Notes on crystals that contain fluorine: mean nearest-neighbour distance, effective electron mass, minimum direct gap and density

We look at 6 crystals that contain fluorine in this table. The mean nearest-neighbour distance, effective electron mass, minimum direct gap and density were calculated with WC, using SIESTA.

```
crystal          structure  mean nearest-neighbour distance (Å)  electron mass (mₑ)  minimum direct gap (eV)  density (g/cm³)
RbKCa2F6             Fm-3m                                 2.39                 0.5                      6.5             3.09
Rb2KInF6             Fm-3m                                 2.36                 0.6                      5.4             3.80
CsSrF3    cubic perovskite                                 2.57                 0.4                      6.4             4.33
Cs2BrF             Heusler                                 3.45                 0.4                      4.9             4.80
Ga4As3F3                Cm                                 2.14                 0.1                      0.7             4.95
BaBrF               P4/nmm                                 2.87                 0.5                      5.1             5.43
```

The density spans a range from 3.09 g/cm³ for RbKCa2F6 to 5.43 g/cm³ for BaBrF. In most cases a larger minimum direct gap goes with a lower density. Take CsSrF3 and Rb2KInF6. The minimum direct gap of CsSrF3 is larger, 6.4 eV against 5.4 eV. But its density is higher, 4.33 g/cm³ against 3.80 g/cm³. RbKCa2F6 (6.5 eV) and CsSrF3 (6.4 eV) are nearly level in the minimum direct gap. In the density they are clearly apart, at 3.09 g/cm³ and 4.33 g/cm³.